### Point defects in crystals that contain lead: calculated change in volume per atom, maximum atomic spin moment and substitution energy

Calculations with r2SCAN+rVV10 in the unnamed plane-wave code supply the change in volume per atom, maximum atomic spin moment and substitution energy of the 7 point defects in crystals that contain lead gathered in the following table.

<table>
<tr><th>crystal</th><th>crystal structure</th><th>defect</th><th>change in volume (%)</th><th>max. spin moment of an atom (μB)</th><th>substitution energy (eV)</th></tr>
<tr><td>PbO2</td><td>Pbcn</td><td>In-doped, cell of 24 atoms</td><td>0.4</td><td>0.46</td><td>-0.2</td></tr>
<tr><td>PbSb2O6</td><td>P-31m</td><td>W-doped, cell of 54 atoms</td><td>-0.2</td><td>0.38</td><td>-1.6</td></tr>
<tr><td>PbO</td><td>Pbcm</td><td>Ag-doped, cell of 32 atoms</td><td>-0.5</td><td>0.34</td><td>3.3</td></tr>
<tr><td>Pb6Te2Se3S</td><td>P3m1</td><td>In-doped, cell of 36 atoms</td><td>-0.8</td><td>0.21</td><td>0.6</td></tr>
<tr><td>PbS</td><td>rock salt</td><td>Ni-doped, cell of 32 atoms</td><td>-0.9</td><td>1.40</td><td>1.6</td></tr>
<tr><td>PbTiO3</td><td>P4mm</td><td>Cr-doped, cell of 40 atoms</td><td>-1.2</td><td>1.76</td><td>4.2</td></tr>
<tr><td>PbTe</td><td>rock salt</td><td>W-doped, cell of 32 atoms</td><td>-1.9</td><td>2.64</td><td>4.1</td></tr>
</table>

Between W-doped PbTe and In-doped PbO2 lies the full spread in change in volume per atom, from -1.9 % to 0.4 %. Where the change in volume per atom is larger, the substitution energy is usually lower. One exception is In-doped PbO2: its change in volume per atom is larger than that of W-doped PbSb2O6 (0.4 % against -0.2 %), yet its substitution energy, -0.2 eV, is higher than that of W-doped PbSb2O6, -1.6 eV.

Here the defects carry no charge, and their energies assume exchange of atoms with the pure elements.